**Values of maximum atomic spin moments for crystals of space group R-3m that contain oxygen**

The table lists the maximum atomic spin moments of 18 crystals of space group R-3m that contain oxygen, calculated with r2SCAN in VASP. Before these calculations, the structures were relaxed with PBE+U. Only the mean atomic mass is taken directly from the formula.

```
crystal,mean atomic mass (u),max. spin moment of an atom (μB)
Li4CrNi3O8,24,2.28
Li2Fe3AsO8,27,4.12
Mg3MnCo3O8,29,2.96
Li2Ni3TeO8,32,1.21
V3Mn3O8,32,4.46
Cr3Co3O8,33,2.85
Sr5LiV4O15,36,0.51
Y4TiMn3O14,36,2.96
Co3Cu2MoO8,38,2.79
Co5PdO8,38,2.64
Fe3Cu2SbO8,39,4.05
Co3Cu4SbO8,43,2.73
Rb2VTe3O12,44,0.90
Sr2VTeO6,45,2.52
Ba2MnSeO6,50,4.35
Y4Hf3MnO14,53,2.94
Cd4NiO5,59,1.65
Ba4VRe2O12,61,2.07
```

No crystal in the table exceeds the maximum atomic spin moment of V3Mn3O8 (4.46 μB), and none falls below that of Sr5LiV4O15 (0.51 μB). In this table, the mean atomic mass and the maximum atomic spin moment show no clear connection. The 3 crystals that contain tellurium have a mean maximum atomic spin moment of 1.54 μB, the others one of 2.89 μB.